For 9 crystals that contain vanadium we calculated the densities of states near the Fermi level with rev-vdW-DF2, using CP2K 2026.2, and the results are collected in the table below. Before the calculations, the structures were relaxed with a different method, PBE. Unlike the other columns, the mean atomic mass comes straight from the chemical formula and was not calculated.

| crystal | structure | mean atomic mass (u) | DOS within 0.2 eV of the Fermi level (states/eV per atom) |
|---|---|---|---|
| HfVCN | R3m | 63.9 | 0.46 |
| Ta2NbV2C5 | Immm | 61.7 | 0.46 |
| V6SiGe | Pm-3 | 50.8 | 1.46 |
| NbVRu2N4 | Cm | 50.3 | 0.52 |
| NbVN2 | Pmma | 43.0 | 0.31 |
| Ti2V2CN | Pm | 37.3 | 0.59 |
| NbV3C4 | P4/mmm | 36.7 | 0.55 |
| VSi2 | P6_222 | 35.7 | 0.56 |
| VAlC2 | P3m1 | 25.5 | 0.21 |

The density of states near the Fermi level is highest for V6SiGe (1.46 states/eV per atom) and lowest for VAlC2 (0.21 states/eV per atom). We see no clear connection between the mean atomic mass and the density of states near the Fermi level among these crystals. V6SiGe and NbVRu2N4 have nearly the same mean atomic mass (50.8 u and 50.3 u), yet their density of states near the Fermi level differs clearly, 1.46 states/eV per atom against 0.52 states/eV per atom.